**Results for point defects in crystals that contain sulfur: change in volume per atom, density of states near the Fermi level and distance to the site's neighbours**

We calculated change in volume per atom, density of states near the Fermi level and distance to the site's neighbours for 12 point defects in crystals that contain sulfur. All values come from PBE+D3(BJ) calculations carried out in VASP.

```
crystal     crystal structure                      defect  change in volume (%)  DOS within 0.4 eV of the Fermi level (states/eV per atom)  mean distance to neighbours (Å)
TaWSe3S                  P3m1                      25% Nb                  0.82                                                       0.47                           2.5265
TaS2                     R-3m  Se-doped, cell of 24 atoms                  0.85                                                       0.44                           2.5945
TiPtS4                  P-3m1  Ga-doped, cell of 24 atoms                 −0.89                                                       0.18                           2.4617
ReMo3Se4S4                 Pm                      25% Br                  4.69                                                       0.20                           2.8549
Ti2Se3S                  P3m1  Te-doped, cell of 24 atoms                  1.58                                                       0.32                           2.7444
TaWSe2S2                 P3m1  Nb-doped, cell of 36 atoms                 −0.11                                                       0.35                           2.5159
Pt2TeSe2S                P3m1  Br-doped, cell of 24 atoms                  2.68                                                       0.33                           2.7050
VMoS4                   P-6m2  In-doped, cell of 24 atoms                  4.01                                                       0.40                           2.5460
Mo2Sn2SeS7               P3m1                    16.7% Re                  0.09                                                       0.26                           2.4208
Pt2TeSeS2                  Pm   I-doped, cell of 24 atoms                  1.43                                                       0.31                           2.7326
TiSnSe2S2                P3m1                       25% P                 −2.39                                                       0.32                           2.6552
HfW3S8                  P-6m2  Nb-doped, cell of 36 atoms                  0.50                                                       0.20                           2.4602
```

No clear connection between change in volume per atom and density of states near the Fermi level can be seen among these crystals.